Change in volume per atom, density of states near the Fermi level and distance to the site's neighbours of point defects in crystals that contain ruthenium

Below are r2SCAN values of change in volume per atom, density of states near the Fermi level and distance to the site's neighbours for 10 point defects in crystals that contain ruthenium, obtained with VASP 6.6.1.

| crystal | crystal structure | defect | change in volume (%) | DOS within 0.4 eV of the Fermi level (states/eV per atom) | mean distance to neighbours (Å) |
|---|---|---|---|---|---|
| Al2CoRu | R-3m | Fe-doped, cell of 32 atoms | 0.6 | 0.4 | 2.70 |
| ScRu | CsCl type | Mn-doped, cell of 32 atoms | −1.1 | 0.8 | 2.69 |
| RhRu | P-3m1 | 6.25% Pt | 0.3 | 1.2 | 2.72 |
| Ir3RuO8 | Cmmm | Ta-doped, cell of 24 atoms | 1.7 | 0.4 | 1.98 |
| TaNbCo3Ru3 | P-4m2 | 16.7% Ir | 0.3 | 1.0 | 2.68 |
| RuWO4 | Cmmm | 12.5% P | 10.3 | 0.3 | 2.24 |
| NbRu3 | Cu3Au type | 16.7% Co | −2.8 | 1.1 | 2.71 |
| Ti3Ta3Cu2Ru4 | P-3m1 | 16.7% Sc | 1.0 | 0.5 | 2.91 |
| TiTaRu2 | P4/mmm | Nb-doped, cell of 32 atoms | 0.6 | 1.0 | 2.69 |
| Ru | hcp | Mg-doped, cell of 36 atoms | 0.5 | 0.8 | 2.73 |

Crystals with a larger change in volume per atom mostly have a lower density of states near the Fermi level. An exception is Nb-doped TiTaRu2: its change in volume per atom is larger than that of Mn-doped ScRu (0.6 % against −1.1 %), yet its density of states near the Fermi level is higher (1.0 states/eV per atom against 0.8 states/eV per atom). The change in volume per atom ranges from −2.8 % for NbRu3 with 16.7% Co to 10.3 % for RuWO4 with 12.5% P.